### Calculated volume per atom, density and formation energy of crystals of space group Cmcm that contain silver

Calculations with PBEsol, run in the unnamed plane-wave code, supplied the volume per atom, density and formation energy of the 9 crystals of space group Cmcm that contain silver collected in the table below. The mean atomic mass does not come from the calculations at all but simply from the composition in the formula.

| crystal | mean atomic mass (u) | volume per atom (Å³) | density (g/cm³) | formation energy (eV/atom) |
|---|---|---|---|---|
| CsAg2I3 | 121.56 | 38.520 | 5.240 | -0.83 |
| AgBi2 | 175.28 | 27.730 | 10.496 | 0.08 |
| MgZnAg | 65.85 | 17.421 | 6.277 | 0.00 |
| MgZn3Ag2 | 72.70 | 15.738 | 7.670 | -0.02 |
| RbAg2I3 | 113.65 | 37.122 | 5.084 | -0.79 |
| TaAgS3 | 77.00 | 17.900 | 7.143 | -0.76 |
| Cs2InAgBr3Cl3 | 83.46 | 30.519 | 4.541 | -1.35 |
| KAg2I3 | 105.92 | 36.048 | 4.879 | -0.77 |
| TiAlAg2 | 72.65 | 16.209 | 7.442 | -0.11 |

Broadly speaking, a higher mean atomic mass goes hand in hand with a larger volume per atom in this table. Not every crystal follows suit. Although AgBi2 exceeds RbAg2I3 in mean atomic mass, with 175.28 u against 113.65 u, its volume per atom of 27.730 Å³ is smaller than that of RbAg2I3, which is 37.122 Å³.